This table covers 9 films that contain nickel and gives surface energy and mean nearest-neighbour distance for each. The values come from MACE-MPA-0 calculations run in MACE.

| crystal | crystal structure | film | surface energy (J/m²) | mean nearest-neighbour distance (Å) |
|---|---|---|---|---|
| NiAu(10-10) | R-3m | 4.9 Å | 1.017 | 2.5159 |
| NiPt(11-20) | WC type | 6.8 Å | 1.890 | 2.5120 |
| NiPd(110) | P4/mmm | 3.8 Å | 1.648 | 2.5020 |
| Al6NiPt2Ru3(010) | Cmmm | 19.2 Å | 1.640 | 2.5571 |
| ZrNi(110) | Cmcm | 6.3 Å | 1.873 | 2.5935 |
| FeCo2Ni3(110) | P4mm | 5.2 Å | 2.446 | 2.4498 |
| BaTiNi2Sb2(11-20) | R3m | 4.3 Å | 0.877 | 2.5030 |
| Al5CoNi(010) | Cm | 5.6 Å | 1.176 | 2.3977 |
| AlNiCu(110) | I4mm | 10.3 Å | 1.407 | 2.4628 |

Across these rows, surface energy and mean nearest-neighbour distance vary without a clear pattern. FeCo2Ni3(110) has the highest surface energy in the table, 2.446 J/m². BaTiNi2Sb2(11-20) has the lowest surface energy, 0.877 J/m².